### Crystals of space group P-6m2: density of states near the Fermi level and Fermi velocity

Below are calculated values of the density of states near the Fermi level and Fermi velocity for 7 crystals of space group P-6m2. The method throughout was PBEsol, run in VASP.

```
crystal,DOS within 0.2 eV of the Fermi level (states/eV per atom),mean Fermi velocity (×10⁵ m/s)
Be3Al,0.318,8.212
Ni2BiAs,0.609,5.604
CuAgN,0.401,5.252
WBC,0.510,5.162
BaPtSn,0.805,4.238
LaZnGa,0.919,3.230
CoNi2Ru,1.382,2.504
```

There is a general tendency in the table for a higher density of states near the Fermi level to go with a lower Fermi velocity, although it does not hold for every pair. Ni2BiAs goes against this: its density of states near the Fermi level is higher than that of CuAgN (0.609 states/eV per atom against 0.401 states/eV per atom), yet its Fermi velocity is higher (5.604 ×10⁵ m/s against 5.252 ×10⁵ m/s).